Table of mean nearest-neighbour distance and surface energy for films with (10-10) faces

For 15 films with (10-10) faces, the mean nearest-neighbour distance and surface energy were computed with PET-MAD-S 1.6 using UPET 0.3.1, and the results are collected in the following table.

| crystal | crystal structure | film | mean nearest-neighbour distance (Å) | surface energy (J/m²) |
|---|---|---|---|---|
| Hf2TiC3(10-10) | P-3m1 | 5.6 Å | 2.07 | 3.924 |
| ZrTa2C3(10-10) | P-3m1 | 5.6 Å | 2.02 | 3.845 |
| Ti2CN(10-10) | R-3m | 4.3 Å | 1.96 | 3.595 |
| NbN(10-10) | NiAs type | 12.8 Å | 2.18 | 2.353 |
| CuPt(10-10) | R-3m | 6.3 Å | 2.55 | 2.109 |
| InN(10-10) | wurtzite | 6.2 Å | 2.06 | 1.307 |
| MgZnSe2(10-10) | P6_3mc | 10.8 Å | 2.43 | 0.528 |
| AlCd(10-10) | R-3m | 5.1 Å | 2.74 | 0.500 |
| MgSe(10-10) | wurtzite | 11.0 Å | 2.52 | 0.494 |
| GaAs(10-10) | wurtzite | 3.5 Å | 2.41 | 0.488 |
| NiS(10-10) | NiAs type | 11.8 Å | 2.32 | 0.439 |
| InAs(10-10) | wurtzite | 3.8 Å | 2.60 | 0.434 |
| CdPbS2(10-10) | R-3m | 4.6 Å | 2.58 | 0.384 |
| InBi(10-10) | NiAs type | 10.8 Å | 3.09 | 0.353 |
| CdTe(10-10) | wurtzite | 11.9 Å | 2.79 | 0.243 |

The mean nearest-neighbour distances range from 1.96 Å for Ti2CN(10-10) to 3.09 Å for InBi(10-10). When the crystals are compared in pairs, the one with the higher surface energy usually has the smaller mean nearest-neighbour distance. This does not hold for CuPt(10-10) compared with NiS(10-10). With a higher surface energy, 2.109 J/m² versus 0.439 J/m², CuPt(10-10) nonetheless has a larger mean nearest-neighbour distance, 2.55 Å versus 2.32 Å.